**Calculated mean nearest-neighbour distance, Poisson's ratio and bulk modulus across crystals of two elements**

The table below lists the mean nearest-neighbour distance, Poisson's ratio and bulk modulus of 10 crystals of two elements, all calculated with PBEsol+D3 in GPAW.

```
crystal,structure,mean nearest-neighbour distance (Å),Poisson's ratio,bulk modulus (GPa)
SiC,zinc blende,1.89,0.17,225
GeC,zinc blende,1.98,0.19,195
InN,zinc blende,2.15,0.34,141
BeSe,rock salt,2.42,0.18,97
BeSe,NiAs type,2.42,0.34,96
GaP,zinc blende,2.36,0.27,90
BeSe,wurtzite,2.21,0.23,82
BeSe,zinc blende,2.21,0.23,82
GaAs,zinc blende,2.45,0.26,74
BaS,rock salt,3.16,0.27,47
```

Where the mean nearest-neighbour distance is larger, the bulk modulus tends to be lower. The trend does not hold for BeSe (rock salt) and BeSe (wurtzite). The mean nearest-neighbour distance of BeSe (rock salt) (2.42 Å) exceeds that of BeSe (wurtzite) (2.21 Å), while the bulk modulus of BeSe (rock salt) (97 GPa) is higher than the 82 GPa of BeSe (wurtzite). The largest mean nearest-neighbour distance belongs to BaS (3.16 Å) and the smallest to SiC (1.89 Å).